Mean nearest-neighbour distance and density for crystals of four elements

Calculations with vdW-DF-cx in SIESTA 5.4.2 supplied the mean nearest-neighbour distance and density shown here for 11 crystals of four elements. Only the formula is needed for the mean atomic mass, so it is not a result of the calculations.

| crystal | structure | mean nearest-neighbour distance (Å) | density (g/cm³) | mean atomic mass (u) |
|---|---|---|---|---|
| BiSb3Te4Se2 | Cm | 2.9939 | 6.5 | 124.26 |
| Ga2In3Sb4As | R3m | 2.7165 | 5.4 | 104.59 |
| CuAuICl | Pmm2 | 2.4952 | 6.5 | 105.72 |
| ZrHfSe3S3 | Pm | 2.4634 | 5.8 | 75.35 |
| ZnSiAsP | R3m | 2.3420 | 4.0 | 49.84 |
| Cs2AgPdF6 | Fm-3m | 2.3086 | 5.9 | 59.41 |
| MnSnBr2O2 | Pmm2 | 2.2905 | 5.0 | 60.91 |
| SrZr2PbO6 | P4/mmm | 2.2411 | 6.7 | 57.33 |
| ScAlIn2N4 | R3m | 2.2246 | 6.5 | 44.70 |
| HfAg2SnO4 | Cm | 2.2163 | 9.0 | 72.12 |
| CrW2MoO12 | Imm2 | 1.7749 | 5.3 | 44.23 |

Values of mean nearest-neighbour distance range from 1.7749 Å for CrW2MoO12 up to 2.9939 Å for BiSb3Te4Se2. As a rule, though not always, the entries with a higher mean atomic mass also show a larger mean nearest-neighbour distance. Consider HfAg2SnO4 and ZnSiAsP. Although the mean atomic mass of HfAg2SnO4 is higher (72.12 u against 49.84 u), its mean nearest-neighbour distance is smaller: 2.2163 Å against 2.3420 Å.